Computed maximum gap near the Fermi level and distance to the site's neighbours for a set of point defects in crystals that contain aluminium

For 7 point defects in crystals that contain aluminium, the maximum gap near the Fermi level and distance to the site's neighbours were calculated with r2SCAN, using VASP 6.6.1. The results are gathered in the table below.

| crystal | crystal structure | defect | max. gap near the Fermi level (eV) | mean distance to neighbours (Å) |
|---|---|---|---|---|
| MnAl2O4 | spinel | Cu-doped, cell of 28 atoms | 3.078 | 1.981 |
| Al2O3 | R-3c | 16.7% Br | 3.047 | 2.688 |
| Al7As5P2 | R3m | Mg-doped, cell of 42 atoms | 1.620 | 2.540 |
| AlGaAsP | R3m | Cd-doped, cell of 28 atoms | 1.445 | 2.568 |
| Al4As3P | Amm2 | N-doped, cell of 32 atoms | 1.309 | 2.020 |
| Al5InSb6 | Pm | Ge-doped, cell of 24 atoms | 1.255 | 2.497 |
| GaAlN2 | R-3m | 25% C | 0.247 | 2.138 |

For these crystals the distance to the site's neighbours does not follow the maximum gap near the Fermi level in any clear way. Although Cu-doped MnAl2O4 and Al2O3 with 16.7% Br differ little in maximum gap near the Fermi level (3.078 eV against 3.047 eV), their distances to the site's neighbours are clearly apart: 1.981 Å against 2.688 Å. Among the crystals in the table, Al2O3 with 16.7% Br has the largest distance to the site's neighbours (2.688 Å), and Cu-doped MnAl2O4 has the smallest distance to the site's neighbours (1.981 Å).